## Calculated density and band gap of crystals that contain sulfur

The table below lists the density and band gap of 14 crystals that contain sulfur, as calculated with r2SCAN in VASP. The mean atomic mass listed for each crystal is fixed by its formula rather than computed.

```
crystal,mean atomic mass (u),density (g/cm³),band gap (eV)
Ag3SCl2 (Immm),71.1,5.8,0.00
ZnAg2SiS4 (Pc),54.7,4.4,2.25
PdS (P4_2/m),69.2,6.6,0.15
Au2S3 (Fdd2),98.0,7.8,0.25
CdAg2SnS4 (I-42m),71.9,4.9,0.63
Bi5Sb3S12 (Pm),89.7,5.8,1.49
Hg7Se3S4 (R3m),126.4,7.6,0.00
HfTi2Pb3S9 (Cmmm),79.0,5.7,0.29
PbS (CsCl type),119.6,8.3,0.00
NbAg3TeS3 (R3m),80.0,4.7,1.62
V3MoS8 (C2/m),42.1,4.2,0.00
Cu3S4 (Fd-3m),45.6,4.6,0.00
MgSn2S3 (Immm),59.7,4.4,0.20
CoAsS (P2_13),55.3,6.4,1.09
```

Bi5Sb3S12 and HfTi2Pb3S9 have nearly the same density (5.8 g/cm³ and 5.7 g/cm³) but clearly different band gaps (1.49 eV and 0.29 eV). The densities and band gaps in the table show no consistent connection. Separating the 4 crystals that contain silver from the others gives mean band gaps of 1.12 eV and 0.35 eV, respectively.